The entries in the table are the minimum direct gaps of 8 crystals that contain tin, computed with MS2 in VASP. These calculations start from structures relaxed with PBEsol, not with the method used for the properties themselves. The mean atomic mass is simply obtained from the formula, whereas the other values come from the calculations.

```
crystal     structure  minimum direct gap (eV)  mean atomic mass (u)
Ti2SnO6          C222                     3.90                    34
Si2SnO6          C222                     3.65                    30
Ba2TiSnO6        Amm2                     3.08                    54
ZrSnPb2O6        Pmm2                     2.85                    72
ZrSnPb2O6        Amm2                     2.63                    72
SnO2           rutile                     1.30                    50
Sn4TeSeS2          Pm                     0.68                    93
Sn4TeSe2S5         Cm                     0.36                    77
```

Of the crystals listed, Ti2SnO6 has the largest minimum direct gap, 3.90 eV, and Sn4TeSe2S5 the smallest, 0.36 eV. The mean atomic mass and the minimum direct gap run roughly against each other: a higher mean atomic mass usually comes with a smaller minimum direct gap. An exception is found in ZrSnPb2O6 (Pmm2) and SnO2, where the crystal with the higher mean atomic mass, ZrSnPb2O6 (Pmm2) (72 u against 50 u), has the larger minimum direct gap, 2.85 eV against 1.30 eV.